## Calculated minimum direct gaps for crystals of space group P6_3/mmc

Below are the minimum direct gaps for 7 crystals of space group P6_3/mmc, calculated with TASK as implemented in VASP 6.6.1. These calculations start from structures that had already been relaxed with r2SCAN. The mean atomic mass in the table is not a calculated result but follows directly from the formula.

| crystal | minimum direct gap (eV) | mean atomic mass (u) |
|---|---|---|
| AlCuO2 | 3.32 | 30.63 |
| YN | 2.03 | 51.46 |
| LiTaO2 | 2.26 | 54.97 |
| MgWN2 | 2.00 | 59.04 |
| AlCuSe2 | 2.30 | 62.12 |
| ZnWN2 | 2.02 | 69.31 |
| LaN | 1.22 | 76.46 |

Crystals with a higher mean atomic mass tend to have a smaller minimum direct gap, though the trend is not strict. One pair that goes against the trend is AlCuSe2 and YN. The mean atomic mass is 62.12 u for AlCuSe2 and 51.46 u for YN, while the minimum direct gap is 2.30 eV and 2.03 eV, so the minimum direct gap of AlCuSe2 is larger despite its higher mean atomic mass. Of all the entries, AlCuO2 shows the largest minimum direct gap (3.32 eV) and LaN the smallest (1.22 eV). Taking only the 4 crystals that contain nitrogen, the average minimum direct gap is 1.82 eV, compared with 2.63 eV for those that do not.